Values of maximum atomic spin moment and band gap on the k-point mesh for crystals of space group Cmce

With r2SCAN in VASP, the maximum atomic spin moment and band gap on the k-point mesh were calculated for 11 crystals of space group Cmce, and the table collects the results. The geometries come from an earlier relaxation with PBE+U. Zero stands for any gap under 0.1 eV.

```
crystal     max. spin moment of an atom (μB)  gap on the k-point mesh (eV)
Sr2VSn2O6                                0.9                          0.00
KBaVO3                                   1.7                          1.13
RbSrVO3                                  1.7                          1.31
KSrNiO3                                  1.8                          1.51
RbBaNiO3                                 1.8                          1.46
Ca4Co2O7                                 2.9                          0.46
Mg2V2CrO8                                3.4                          0.17
Sr2FeF6                                  3.7                          1.47
KBaFeO3                                  3.8                          2.55
V2MnFe2O8                                4.5                          0.00
Sr2MnGa2O6                               4.5                          0.89
```

Among the crystals, 3 contain potassium. Their mean band gap on the k-point mesh is 1.73 eV, that of the others 0.72 eV. The values of maximum atomic spin moment and band gap on the k-point mesh in the table appear unrelated.